**Computed minimum direct gap and mean nearest-neighbour distance: single layers**

In this example we computed the minimum direct gap and mean nearest-neighbour distance of 11 single layers. Every calculation used vdW-DF-C09 and was run in SIESTA 5.4.2.

| crystal | minimum direct gap (eV) | mean nearest-neighbour distance (Å) |
|---|---|---|
| PbO | 2.63 | 2.35 |
| PtSe2 | 1.50 | 2.54 |
| ZnCl2 | 4.96 | 2.47 |
| ZnBr2 | 3.86 | 2.63 |
| MoTe2 | 1.12 | 2.74 |
| GeBi2Te3Se | 0.53 | 3.00 |
| Ag4I2BrCl | 1.96 | 2.74 |
| HfSeS | 1.54 | 2.58 |
| In2SbI | 1.15 | 2.99 |
| ZrNCl | 2.09 | 2.33 |
| SnBi2Te4 | 1.00 | 3.11 |

Next we compared the minimum direct gap with the mean nearest-neighbour distance. Crystals with a larger minimum direct gap mostly had a smaller mean nearest-neighbour distance, though not in every case. The trend breaks for ZnCl2 and ZrNCl. Although the minimum direct gap of ZnCl2 is larger (4.96 eV, compared with 2.09 eV for ZrNCl), the mean nearest-neighbour distance of ZnCl2 is larger (2.47 Å, compared with 2.33 Å).